The volume per atom, density and minimum direct gap below are computed values. We got them with r2SCAN+SOC in the unnamed code, for 13 crystals that contain antimony.

```
crystal             volume per atom (Å³)  density (g/cm³)  minimum direct gap (eV)
Li7SbO6 (R3)                         9.2            3.445                     4.69
SbF3 (Fm-3m)                        11.1            6.667                     3.99
SbO2 (C2/c)                         12.9            6.609                     2.90
B3SbAsP (P3m1)                      14.4            4.984                     1.56
Al4SbAsP2 (R3m)                     23.2            3.284                     0.95
Al3SbAsP (P3m1)                     24.1            3.542                     0.94
Ga3Sb2P (Imm2)                      25.7            5.215                     0.42
ZnAlSbSe (R3m)                      26.2            4.639                     0.40
AlGa3Sb3P (Pmm2)                    26.6            4.936                     0.34
Ga3Sb2As (Imm2)                     26.7            5.469                     0.19
Al2GaSb2As (Cm)                     27.0            4.539                     1.21
Al2InSb2As (Cm)                     28.8            4.682                     0.87
La2BeSb2Te (P-6m2)                  39.0            4.671                     1.20
```

Compare the volume per atom with the density. There's no clear pattern in this table. Density equals mean atomic mass over volume per atom. If the mass is in u and the volume in Å³, the factor 1.6605 converts to g/cm³.

Which crystal has the highest density? That's SbF3, at 6.667 g/cm³. The lowest belongs to Al4SbAsP2, at 3.284 g/cm³. There are 6 crystals here that contain aluminium. On average their density is 4.270 g/cm³, against 5.294 g/cm³ for the remaining ones.